## Computed band gaps across crystals that contain strontium

Calculated band gaps are given for 9 crystals that contain strontium, using AM05 as implemented in VASP. The structures used here come from relaxations with PBE. The formula alone determines the mean atomic mass listed in the table.

```
crystal              structure  mean atomic mass (u)  band gap (eV)
SrHfRu2Ge2              Pmn2_1                 102.3          0.000
SrSnO3                    Imma                  50.9          1.597
BaSr2MgGe2O8             P-3m1                  43.6          3.711
SrZrO3                  I4/mcm                  45.4          3.604
Sr2Cd5Pt5                P-6m2                 142.7          0.000
SrSnO3        cubic perovskite                  50.9          0.998
SrRuO3                  I4/mcm                  47.3          0.000
SrZrO3                    Imma                  45.4          3.514
SrSnO3                  I4/mcm                  50.9          1.536
```

Crystals with a larger band gap tend to have a lower mean atomic mass. This does not hold for SrSnO3 (Imma) and SrRuO3: SrSnO3 (Imma) has the larger band gap (1.597 eV against 0.000 eV), but its mean atomic mass is higher (50.9 u against 47.3 u).